# Maximum atomic spin moment, density of states near the Fermi level and work function across films that contain silver

Take 6 films that contain silver. Their maximum atomic spin moment, density of states near the Fermi level and work function were worked out with PBE in SIESTA, and that is what the table shows. The geometries used here come from an earlier relaxation with PBEsol.

```
crystal          crystal structure                     film  max. spin moment of an atom (μB)  DOS within 0.2 eV of the Fermi level (states/eV per atom)  work function (eV)
Ta5Co9Ag6(0001)                  –  10 Å, Ag at the surface                               0.5                                                       0.65                4.94
CoAg(11-20)                   R-3m                    8.0 Å                               1.9                                                       1.10                3.87
TiAg2Au(110)                P4/mmm                    4.8 Å                               1.2                                                       0.71                4.04
CoNiAg4Sn2(100)                  –   9 Å, Co at the surface                               1.4                                                       0.76                4.38
NiAg(110)                CsCl type                    4.2 Å                               0.6                                                       1.67                4.48
CoAgIr(100)                   Imm2                    4.0 Å                               2.1                                                       1.57                3.84
```

On the whole, the larger the work function, the smaller the maximum atomic spin moment, as a rule rather than without fail. Compare CoNiAg4Sn2(100) with TiAg2Au(110). The work function is larger for CoNiAg4Sn2(100) (4.38 eV against 4.04 eV), but the maximum atomic spin moment of CoNiAg4Sn2(100) is larger (1.4 μB against 1.2 μB).